We computed band gaps with PBE in VASP 6.6.1 for 9 crystals of space group P-43m, and the table gives the results. Before these calculations, the crystal structures were relaxed with a different method, PBEsol. Unlike the other columns, the mean atomic mass needs no calculation, since the formula fixes it.

| crystal | band gap (eV) | mean atomic mass (u) |
|---|---|---|
| TaCu3Te4 | 1.06 | 110.2 |
| Ge5Sn3 | 0.00 | 89.9 |
| RbK3Na4Te4 | 2.10 | 67.1 |
| Zn4OsN4 | 0.00 | 56.4 |
| RbK3Na4Se4 | 2.06 | 50.9 |
| TiInF4 | 0.00 | 39.8 |
| RbK3Na4S4 | 2.34 | 35.2 |
| Al3GaP4 | 1.62 | 34.3 |
| Si4GeC3 | 0.00 | 27.6 |

The mean atomic mass and the band gap appear to vary independently across this table. Taking the 3 crystals that contain sodium on their own gives a mean band gap of 2.17 eV, against 0.45 eV for the others.